Computed density, band gap and mean nearest-neighbour distance of crystals of space group Pnma

The density, band gap and mean nearest-neighbour distance of 13 crystals of space group Pnma were calculated with r2SCAN+D3(BJ) in the unnamed plane-wave code and are gathered in the table that follows.

| crystal | density (g/cm³) | band gap (eV) | mean nearest-neighbour distance (Å) |
|---|---|---|---|
| H4CSN2 | 1.512 | 3.7 | 1.141 |
| H4SeCN2 | 2.190 | 3.3 | 1.161 |
| CS2 | 1.623 | 3.1 | 1.552 |
| TeH4CN2 | 2.621 | 2.9 | 1.191 |
| SeC | 2.778 | 2.7 | 1.667 |
| BiSeBr | 6.795 | 1.9 | 2.839 |
| Sb2S3 | 4.587 | 1.5 | 2.503 |
| In2Se3 | 5.144 | 1.3 | 2.592 |
| WTeSe | 9.259 | 1.1 | 2.591 |
| MoSeS | 5.931 | 1.0 | 2.440 |
| Te2C | 4.243 | 0.9 | 1.906 |
| TiSi | 4.361 | 0.0 | 2.462 |
| TaTe2 | 9.081 | 0.0 | 2.786 |

Sorting the table by density shows the mean nearest-neighbour distance changing in the same direction in most cases, if not in all. Among the crystals that break the pattern are WTeSe and BiSeBr, where a higher density for WTeSe (9.259 g/cm³ against 6.795 g/cm³) goes with a smaller mean nearest-neighbour distance (2.591 Å against 2.839 Å).

MoSeS is also an exception when set beside Sb2S3, because its density of 5.931 g/cm³ is higher than the 4.587 g/cm³ of Sb2S3 while its mean nearest-neighbour distance of 2.440 Å is smaller than the 2.503 Å of Sb2S3. At 2.839 Å, the mean nearest-neighbour distance of BiSeBr is the largest listed, whereas that of H4CSN2, at 1.141 Å, is the smallest.